PET-MAD-S 1.6 calculations performed in UPET 0.3.1 provide the mean nearest-neighbour distance and density of the 11 crystals of space group Pm that contain arsenic collected here. The mean atomic mass listed in the table is obtained from the formula and does not depend on the calculations.

```
crystal         mean atomic mass (u)  mean nearest-neighbour distance (Å)  density (g/cm³)
Sc3B5As8                       49.27                               2.1186             4.65
Al2AsP                         39.96                               2.3961             3.06
AlGa7SbAs5P2                   67.09                               2.4275             4.87
Al3Ga3Sb2As2P2                 62.12                               2.4383             4.32
AlGaInAs2P                     65.39                               2.4390             4.57
Al5InAs6                       58.27                               2.4663             4.07
AlIn2As2P                      72.91                               2.5026             4.73
Ga2In2SbAs3                    89.45                               2.5312             5.52
Cd4AsPCl2                      78.30                               2.5564             4.56
Al2In2Sb2AsP                   79.13                               2.5596             4.69
Al6Sb5As                       70.47                               2.6078             4.12
```

Al6Sb5As and Sc3B5As8 mark the two ends of the mean nearest-neighbour distance range, at 2.6078 Å and 2.1186 Å respectively. A higher mean atomic mass is, for most entries, accompanied by a larger mean nearest-neighbour distance.

One exception concerns AlGa7SbAs5P2 and Al5InAs6. The mean atomic mass is higher for AlGa7SbAs5P2 (67.09 u) than for Al5InAs6 (58.27 u), whereas the mean nearest-neighbour distance is smaller for AlGa7SbAs5P2 (2.4275 Å) than for Al5InAs6 (2.4663 Å). The tendency is also not followed by Ga2In2SbAs3 relative to Al6Sb5As. The mean atomic mass is higher for Ga2In2SbAs3 (89.45 u) than for Al6Sb5As (70.47 u), whereas the mean nearest-neighbour distance is smaller for Ga2In2SbAs3 (2.5312 Å) than for Al6Sb5As (2.6078 Å).